# The minimum direct gap, elastic constant C44 and elastic constant C12 of crystals that contain tin

This table collects calculated values of minimum direct gap, elastic constant C44 and elastic constant C12 for 6 crystals that contain tin. The calculations used r2SCAN as implemented in the unnamed code. The formula alone fixes the mean atomic mass listed in the table.

```
crystal          structure  minimum direct gap (eV)  mean atomic mass (u)  C44 (GPa)  C12 (GPa)
CsSnF3    cubic perovskite                     1.77                  61.7         12       27.9
KLaSn2O6             Fm-3m                     2.30                  51.1         91       95.4
CsSnCl3   cubic perovskite                     1.03                  71.6          6       10.0
CaSnO2                P4mm                     2.24                  47.7          2       77.0
BaSnO3    cubic perovskite                     2.04                  60.8        104       91.4
KLaSn2O6            P4/mmm                     2.86                  51.1         86       84.6
```

On the whole, the crystals with the higher elastic constant C12 are also those with the higher elastic constant C44. Compare KLaSn2O6 (Fm-3m) with BaSnO3. The elastic constant C12 is 95.4 GPa for KLaSn2O6 (Fm-3m) and 91.4 GPa for BaSnO3. The elastic constant C44, however, is 91 GPa for KLaSn2O6 (Fm-3m) and 104 GPa for BaSnO3, so it is lower for KLaSn2O6 (Fm-3m). The elastic constant C12 ranges from 10.0 GPa for CsSnCl3 to 95.4 GPa for KLaSn2O6 (Fm-3m).